The volume per atom and formation energy of crystals of three elements

In the table below are the volume per atom and formation energy of 10 crystals of three elements. These values were not taken from elsewhere but calculated by us with PBE in VASP 6.6.1. We list the mean atomic mass only for reference, since it follows from the chemical formula and not from the calculations.

| crystal | volume per atom (Å³) | formation energy (eV/atom) | mean atomic mass (u) |
|---|---|---|---|
| TbFe4Sb12 (Im-3) | 22.66 | −0.17 | 108 |
| SrMn2Al9 (P6/mmm) | 18.37 | −0.21 | 37 |
| MgHg2N2 (I4/mcm) | 17.55 | 1.23 | 91 |
| MgSiP2 (R-3m) | 16.75 | −0.22 | 29 |
| TiMn4Al8 (I4/mmm) | 13.96 | −0.29 | 37 |
| TiSO (half-Heusler) | 13.94 | −1.37 | 32 |
| Be3BiN (Pmmm) | 13.14 | 0.08 | 50 |
| Li2Fe12P7 (P-6) | 11.51 | −0.54 | 43 |
| Hf3NbN4 (P4/mmm) | 11.47 | −1.57 | 86 |
| Ta5Nb3C8 (R3m) | 11.24 | −0.64 | 80 |

There is a general tendency for the formation energy to be higher where the volume per atom is larger, even if not every crystal follows it. The comparison between MgSiP2 and Be3BiN runs the other way. Although the volume per atom of MgSiP2 is larger, at 16.75 Å³ against 13.14 Å³, its formation energy is lower, at −0.22 eV/atom against 0.08 eV/atom.

The volumes from PBE are, as a rule, slightly larger than measured, leading to densities that are slightly too low.